Results for point defects in crystals that contain chromium: maximum shift of a host atom, maximum atomic spin moment and defect formation energy

rev-vdW-DF2 calculations in VASP gave the maximum shift of a host atom, maximum atomic spin moment and defect formation energy listed here for 8 point defects in crystals that contain chromium.

```
crystal    crystal structure                                             defect  max. shift of a host atom (Å)  max. spin moment of an atom (μB)  defect formation energy (eV)
CrTeSe                  P3m1                Se-on-Te antisite, cell of 27 atoms                           0.09                               2.6                          −0.4
CrCl3                 P3_212         Cr vacancy (site 2 of 2), cell of 23 atoms                           0.17                               2.8                           0.6
TaCrS4                 P-6m2                Cr-on-Ta antisite, cell of 24 atoms                           0.09                               0.9                           0.9
CrMoTe4                P-6m2                       Cr vacancy, cell of 23 atoms                           0.15                               2.1                           0.9
CrTe2                  P-3m1                       Cr vacancy, cell of 26 atoms                           0.08                               2.7                           1.6
CrSiTe3                  R-3                   C interstitial, cell of 31 atoms                           0.57                               3.0                           2.5
CrWTe4                 P-6m2  W-on-Te antisite (next to 3 Cr), cell of 24 atoms                           0.14                               2.2                           3.3
VCrTe2Se2              P-6m2                Te-on-Cr antisite, cell of 24 atoms                           0.22                               1.2                           3.5
```

In this set, maximum atomic spin moment and maximum shift of a host atom appeared unrelated. In maximum atomic spin moment, the table spanned 0.9 μB (the Cr-on-Ta antisite in TaCrS4) to 3.0 μB (the C interstitial in CrSiTe3).

Only neutral defects were considered. Their energies assume exchange of atoms with the pure elements.